## Calculated lattice parameter a and band gap of crystals of space group I-42d that contain sulfur

For a first look at crystals of space group I-42d that contain sulfur, the table shows the lattice parameter a and band gap of 8 of them, as calculated with AM05 in VASP. The mean atomic mass only depends on which atoms are in the formula, so it is not part of the calculated results.

```
crystal  mean atomic mass (u)  a (Å)  band gap (eV)
LiAlS2                     25  5.590          3.542
AlCuS2                     39  5.268          1.822
ScCuS2                     43  5.386          1.126
GeS2                       46  5.750          2.558
GaCuS2                     49  5.293          0.897
AlAgS2                     50  5.640          1.916
AgGaS2                     60  5.664          1.028
Ga2GeS                     61  5.581          0.702
```

The mean atomic mass and the band gap tend to move in opposite directions: where the mean atomic mass is higher, the band gap is mostly smaller. GeS2 and AlCuS2 go against this. With 46 u, GeS2 has the higher mean atomic mass (for AlCuS2 it is 39 u), but the band gap of GeS2, 2.558 eV, is larger than that of AlCuS2, 1.822 eV. AlAgS2 and ScCuS2 are another exception: AlAgS2 has the higher mean atomic mass (50 u against 43 u), yet its band gap is larger than that of ScCuS2 (1.916 eV against 1.126 eV). The largest band gap belongs to LiAlS2 (3.542 eV), and the smallest to Ga2GeS (0.702 eV).